### Crystals with the zinc-blende structure that contain selenium: lattice parameter a and band gap

The following table collects lattice parameter a and band gap for 6 crystals with the zinc-blende structure that contain selenium. These are calculated values, obtained with r2SCAN using VASP. We should keep in mind that the mean atomic mass is taken from the formula. It is not a calculated result.

```
crystal	a (Å)	mean atomic mass (u)	band gap (eV)
HgSe	6.192	139.78	0.0
SnSe	6.722	98.84	0.2
CdSe	6.142	95.69	1.0
ZnSe	5.667	72.18	1.9
SiSe	6.124	53.53	0.0
BeSe	5.168	43.99	3.1
```

A clear trend appears in ZnSe 1.9 eV, CdSe 1.0 eV, HgSe 0.0 eV, where only one element changes down a group: the band gap decreases from each crystal to the next. If we compare the lattice parameter a with the band gap, we see a general tendency for a larger lattice parameter a to come with a smaller band gap. An exception is SnSe. Its lattice parameter a (6.722 Å) is larger than that of SiSe (6.124 Å), while its band gap (0.2 eV) is larger than that of SiSe (0.0 eV).